Crystals of space group P3m1: band gaps

Using PySCF 2.15.1 at the PW91 level, the band gaps were obtained for 7 crystals of space group P3m1. They are listed below. Structural relaxation had been carried out beforehand with PBE. The mean atomic mass is fixed by the formula and is not an output of the calculations.

| crystal | band gap (eV) | mean atomic mass (u) |
|---|---|---|
| ScAlN2 | 3.153 | 25.0 |
| AlGa5N6 | 1.782 | 38.3 |
| Al2SbP | 0.212 | 51.7 |
| Ga2AsP | 0.628 | 61.3 |
| TaNb4CN4 | 0.000 | 62.1 |
| Ag4Au2BrCl5 | 0.000 | 90.2 |
| Si6SnPb9 | 0.000 | 134.5 |

Crystals that contain aluminium (3 of them) have an average band gap of 1.716 eV, and the others one of 0.157 eV. The band gap tends to fall as the mean atomic mass rises. Ga2AsP and Al2SbP go against this: Ga2AsP has the higher mean atomic mass (61.3 u against 51.7 u), yet its band gap is larger (0.628 eV against 0.212 eV).